### Crystals of space group Cm: calculated transverse speed of sound and refractive index

Here we gather the calculated transverse speed of sound and refractive index of 9 crystals of space group Cm. Every value was obtained with PBEsol using the unnamed plane-wave code.

| crystal | transverse speed of sound (km/s) | long-wavelength refractive index |
|---|---|---|
| Sc2GaIn2N5 | 3.99 | 3.061 |
| Sc2SiGeO7 | 3.91 | 1.933 |
| Sc2SiSnO7 | 3.49 | 1.944 |
| Sc2TiSnO7 | 3.26 | 2.054 |
| Al2InAsP2 | 3.23 | 3.098 |
| Zn2AlAgSeS3 | 2.46 | 2.551 |
| Y2ScBN4 | 2.38 | 2.462 |
| Mg4BeCdTe6 | 1.80 | 2.523 |
| Na2LiTaSe3S | 1.16 | 1.652 |

For this set of crystals, the refractive index and the transverse speed of sound vary largely independently of one another. The two ends of the table in transverse speed of sound are Sc2GaIn2N5, with 3.99 km/s, and Na2LiTaSe3S, with 1.16 km/s, the former having the highest transverse speed of sound and the latter the lowest transverse speed of sound.